For 8 crystals of space group P-62m, volumes per atom as calculated with PBE using CP2K. The mean atomic mass is not calculated but taken from the formula.

| crystal | volume per atom (Å³) | mean atomic mass (u) |
|---|---|---|
| Re3Sb2S3 | 18.64 | 112.3 |
| Hf3As2S3 | 20.42 | 97.7 |
| TaN | 11.37 | 97.5 |
| GaAg2 | 17.36 | 95.2 |
| HfAlNi | 15.66 | 88.1 |
| Ta4Ru2C3N3 | 10.79 | 83.7 |
| Ta3V7Ge6 | 14.96 | 83.5 |
| NaS | 23.32 | 27.5 |

NaS has the largest volume per atom (23.32 Å³), and Ta4Ru2C3N3 has the smallest volume per atom (10.79 Å³). Here, knowing volume per atom says little about mean atomic mass. For the 3 crystals that contain sulfur, the mean volume per atom is 20.79 Å³, compared with 14.03 Å³ for the rest.